Minimum direct gaps for a set of crystals of space group P3m1

I calculated minimum direct gaps for 13 crystals of space group P3m1 with WC, using FLEUR MaX-R8.1. The results are collected in the table below. The geometries had been relaxed with PBEsol before I ran these calculations. I did not calculate the mean atomic mass. It is taken from the formula of each crystal.

| crystal | mean atomic mass (u) | minimum direct gap (eV) |
|---|---|---|
| Al2InSb3 | 89.01 | 0.62 |
| BaTiSe3 | 84.42 | 0.63 |
| Zn5CdSe6 | 76.09 | 0.81 |
| Al2InAs3 | 65.59 | 0.75 |
| SnC | 65.36 | 0.81 |
| SiGe5 | 65.21 | 0.22 |
| GaInP2 | 61.62 | 0.58 |
| MgZnSeS | 50.18 | 1.76 |
| ScInN2 | 46.95 | 1.43 |
| Mg4TeSeS2 | 45.99 | 1.36 |
| Al2InP3 | 43.62 | 1.82 |
| Al2InN3 | 35.13 | 1.15 |
| ScAlN2 | 24.99 | 3.22 |

The minimum direct gap and the mean atomic mass tend to move in opposite directions: a larger minimum direct gap usually comes with a lower mean atomic mass. An exception is Zn5CdSe6: its minimum direct gap (0.81 eV) is larger than that of GaInP2 (0.58 eV), yet its mean atomic mass (76.09 u) is higher than that of GaInP2 (61.62 u).